## Effective electron mass, formation energy and band gap of crystals of four elements

The table lists the effective electron mass, formation energy and band gap of 17 crystals of four elements. The values were calculated with PBE in Quantum ESPRESSO. Unlike the other values, the mean atomic mass follows directly from the formula.

```
crystal      structure  mean atomic mass (u)  electron mass (mₑ)  formation energy (eV/atom)  band gap (eV)
Al5In2As5P2        R3m                    57                0.08                       -0.42            0.7
Cs2RbSn3I9       P-3m1                   123                0.10                       -1.07            0.5
CaZnCdTe3         P3m1                   100                0.10                       -0.72            0.8
ZnCdSnO4          Pmma                    51                0.15                       -1.39            0.4
Li7AgAuN3          R3m                    33                0.21                       -0.29            0.4
K4BeAsP            R3m                    39                0.28                       -0.41            1.0
K4Ag2SbAs         Amm2                    71                0.28                       -0.41            1.1
Al2Ga2SiO8        C2/m                    27                0.37                       -2.44            3.2
MgHf2CdO6           R3                    59                0.45                       -2.83            3.5
K2BiSbO6            R3                    50                0.52                       -1.37            1.5
Na7AgB4O10          P1                    21                0.56                       -1.94            2.7
La2ScInO6           R3                    53                0.65                       -2.95            3.9
Sr2HfTiO6        Fm-3m                    50                0.66                       -3.24            2.5
LiYSeO            P3m1                    48                0.83                       -2.16            1.5
Zr2Pt2SiGe         R3m                   112                1.16                       -1.02            1.3
CaMgPt3O8          R3m                    60                1.17                       -1.28            1.4
MgWH2O5            P-1                    32                3.31                       -1.95            4.7
```

- The smallest effective electron mass is found for Al5In2As5P2, with 0.08 mₑ. The largest is found for MgWH2O5, with 3.31 mₑ.
- The effective electron mass and the band gap tend to rise together. A larger effective electron mass usually goes with a larger band gap.
- The tendency does not hold for Zr2Pt2SiGe and Al2Ga2SiO8. The effective electron mass of Zr2Pt2SiGe is larger: 1.16 mₑ against 0.37 mₑ. But its band gap is smaller: 1.3 eV against 3.2 eV.
- Averaged over the 3 crystals that contain magnesium, the effective electron mass is 1.64 mₑ. Averaged over the others, it is 0.42 mₑ.